Computed lattice parameter a, minimum direct gap and density of crystals with the Heusler structure

The following lattice parameter a, minimum direct gap and density of 8 crystals with the Heusler structure were calculated with SIESTA 5.4.2 at the PBEsol level.

| crystal | a (Å) | minimum direct gap (eV) | density (g/cm³) |
|---|---|---|---|
| NaLi2P | 6.240 | 2.2 | 1.855 |
| NaLi2As | 6.400 | 1.5 | 2.833 |
| KNa2Sb | 7.694 | 0.8 | 3.016 |
| NaLi2Sb | 6.789 | 1.7 | 3.367 |
| RbLi2Sb | 7.354 | 1.5 | 3.692 |
| CsLi2Sb | 7.596 | 1.1 | 4.070 |
| NaLi2Bi | 6.950 | 0.5 | 4.863 |
| TaAlFe2 | 5.863 | 0.3 | 10.534 |

The density tends to run against the minimum direct gap: a larger minimum direct gap usually comes with a lower density. The tendency does not hold for RbLi2Sb and KNa2Sb. With a larger minimum direct gap (1.5 eV against 0.8 eV), RbLi2Sb still has a higher density (3.692 g/cm³ against 3.016 g/cm³).